Results for oxygen interstitials, defect formation energy and maximum shift of a host atom

This table covers 8 oxygen interstitials. For each, the defect formation energy and maximum shift of a host atom were computed with MACE-MPA-0. MACE 0.3.16 was used.

| crystal | crystal structure | defect | defect formation energy (eV) | max. shift of a host atom (Å) |
|---|---|---|---|---|
| Zr5HfN6 | P2/m | O interstitial, cell of 25 atoms | -0.377 | 0.30 |
| Tl | hcp | O interstitial, −1% biaxial strain in the (0001) plane, cell of 37 atoms | -1.442 | 0.07 |
| Hf3N4 | I-43d | O interstitial, cell of 29 atoms | 1.895 | 0.50 |
| Ga3AlN4 | Pm | O interstitial, cell of 33 atoms | 0.865 | 0.60 |
| Ta2O5 | Cmmm | O interstitial, cell of 29 atoms | 5.034 | 0.74 |
| Al2Ga3As4P | R3m | O interstitial, cell of 31 atoms | -2.355 | 0.50 |
| MgO | wurtzite | O interstitial, cell of 49 atoms | 1.043 | 0.72 |
| Ti2C | Fd-3m | O interstitial, cell of 25 atoms | -5.859 | 0.04 |

Of all entries, the maximum shift of a host atom of the O interstitial in Ta2O5 is largest (0.74 Å). That of the O interstitial in Ti2C is smallest (0.04 Å). The defect formation energy and the maximum shift of a host atom tend to rise together. A higher defect formation energy is mostly found with a larger maximum shift of a host atom. The O interstitial in Zr5HfN6 is an exception. Its defect formation energy is higher than that of the O interstitial in Al2Ga3As4P (-0.377 eV against -2.355 eV). Yet its maximum shift of a host atom, 0.30 Å, is smaller than that of the O interstitial in Al2Ga3As4P, 0.50 Å. The defects are neutral. Their energies are given for atoms exchanged with the pure elements.